Calculated density of states near the Fermi level, density and lattice parameter a for crystals of space group P4mm that contain platinum

The table lists density of states near the Fermi level, density and lattice parameter a for 9 crystals of space group P4mm that contain platinum. All values were calculated with r2SCAN in GPAW.

```
crystal,DOS within 0.2 eV of the Fermi level (states/eV per atom),density (g/cm³),a (Å)
HfTaZnPt,0.81,15.0,3.42
TiTaZnPt,0.89,12.8,3.36
ScTaZnPt,0.64,11.8,3.27
ZrTaZnPt,0.85,12.7,3.45
LuTaZnPt,0.63,14.1,3.32
MnFeNiPt,0.81,11.4,2.77
Al2CuPt,0.31,9.0,2.81
TiNb2Cu6Pt,0.79,9.8,2.77
NiPtSi2,0.24,9.8,3.29
```

Only one element changes in the series TiTaZnPt 3.36 Å, ZrTaZnPt 3.45 Å, HfTaZnPt 3.42 Å. The lattice parameter a does not move in one direction down the group. As a rule, where the density is higher, the lattice parameter a is larger too. Against the trend, LuTaZnPt has a higher density than ZrTaZnPt, 14.1 g/cm³ against 12.7 g/cm³, and a lattice parameter a that is smaller, 3.32 Å against 3.45 Å. Mean lattice parameter a: 3.36 Å for the 5 crystals that contain tantalum, 2.91 Å for the others. Not all of these crystals need be possible to make, and such calculations do not settle it. Some exist only on paper.